The minimum optical phonon frequency and shear modulus listed here for 11 crystals that contain cobalt are calculated values (SevenNet-l3i5, SevenNet). The mean atomic mass follows directly from each formula and is not an output of the calculations.

| crystal | structure | min. optical phonon at Γ (cm⁻¹) | mean atomic mass (u) | shear modulus (GPa) |
|---|---|---|---|---|
| CoPt | WC type | 96 | 127.0 | 66 |
| Hf3Co3SiGe2 | P-6 | 74 | 98.4 | 57 |
| CoPdPt2Si4 | Pm | 32 | 83.5 | 37 |
| NbCo3Cu3Os | P-4m2 | 64 | 81.3 | 43 |
| CoRu | Pm | 51 | 80.0 | 77 |
| Fe8Co7Pt | P4/mmm | 46 | 65.9 | 52 |
| CoCu | Cm | 103 | 61.2 | 64 |
| CoNi2Cu2 | R3m | 70 | 60.7 | 64 |
| FeCo2Ni | I4/mmm | 159 | 58.1 | 95 |
| Al6CoRu3 | P3m1 | 65 | 52.4 | 44 |
| Mn2FeCoB4 | Pm | 164 | 33.5 | 96 |

On the whole, the minimum optical phonon frequency is higher for crystals whose shear modulus is higher. The tendency fails for CoRu compared with Hf3Co3SiGe2. Its shear modulus is higher (77 GPa against 57 GPa), but its minimum optical phonon frequency is lower (51 cm⁻¹ against 74 cm⁻¹). A further exception is Fe8Co7Pt compared with NbCo3Cu3Os. The shear modulus of Fe8Co7Pt (52 GPa) is higher than that of NbCo3Cu3Os (43 GPa), but its minimum optical phonon frequency (46 cm⁻¹) is lower than that of NbCo3Cu3Os (64 cm⁻¹).